Results: net spin moment per atom and mean nearest-neighbour distance of crystals that contain niobium

This section reports the net spin moment per atom and mean nearest-neighbour distance of 12 crystals that contain niobium. The values were calculated with VASP 6.6.1, using PBEsol. No calculation is involved in the mean atomic mass, which is determined by the formula. Whether each of these crystals can be synthesised is not established by such calculations. Some are known only as hypothetical structures.

| crystal | structure | net moment per atom (μB) | mean atomic mass (u) | mean nearest-neighbour distance (Å) |
|---|---|---|---|---|
| TiNbV2O8 | P2/m | 0.2 | 30.9 | 1.938 |
| TiNb2VO8 | Immm | 0.2 | 34.4 | 1.976 |
| NbMoO5 | Amm2 | 0.1 | 38.4 | 1.896 |
| TaNbV2O8 | C222 | 0.3 | 42.0 | 1.972 |
| Nb3V2N5 | I4/mmm | 0.1 | 45.1 | 2.102 |
| Ba2NbFeO6 | I4/mmm | 0.5 | 51.9 | 2.168 |
| Ba2NbRuO6 | Pmmm | 0.1 | 56.5 | 2.147 |
| TiNb2MnP2 | Pmn2_1 | 0.3 | 58.4 | 2.427 |
| NbMnSi | P-62m | 0.2 | 58.6 | 2.436 |
| Nb2CrFe | P4/mmm | 0.1 | 73.4 | 2.629 |
| NbMn | Cmmm | 0.3 | 73.9 | 2.550 |
| HfNb2MnP2 | Pmn2_1 | 0.3 | 80.2 | 2.480 |

The mean nearest-neighbour distances range from 1.896 Å for NbMoO5 to 2.629 Å for Nb2CrFe. A broad positive relation between mean atomic mass and mean nearest-neighbour distance is observed: a higher mean atomic mass mostly goes with a larger mean nearest-neighbour distance. Compare HfNb2MnP2 and Nb2CrFe: the mean atomic mass is higher for HfNb2MnP2 (80.2 u against 73.4 u), whereas the mean nearest-neighbour distance of HfNb2MnP2 is smaller (2.480 Å against 2.629 Å). This does not follow the tendency.